### Table of mean nearest-neighbour distance and lattice parameter b for crystals of space group I222

We calculated the mean nearest-neighbour distance and lattice parameter b of 9 crystals of space group I222 with PBEsol, using the unnamed plane-wave code, and list them in the following table.

| crystal | mean nearest-neighbour distance (Å) | b (Å) |
|---|---|---|
| GaInTe2 | 2.86 | 8.13 |
| AlGaIn2Te4 | 2.86 | 8.06 |
| KNaAlGaTe4 | 2.84 | 8.28 |
| Al2GaInTe4 | 2.81 | 8.14 |
| ZnHg5Te6 | 2.73 | 7.70 |
| InTlS2 | 2.69 | 7.68 |
| BaAg2GeSe4 | 2.54 | 7.22 |
| ZrTi2NbGe4O16 | 1.91 | 9.89 |
| MgZnSi2O6 | 1.69 | 9.45 |

No clear trend connects lattice parameter b with mean nearest-neighbour distance in this set. Such calculations leave open whether all of these crystals can be made. Several are so far only on paper.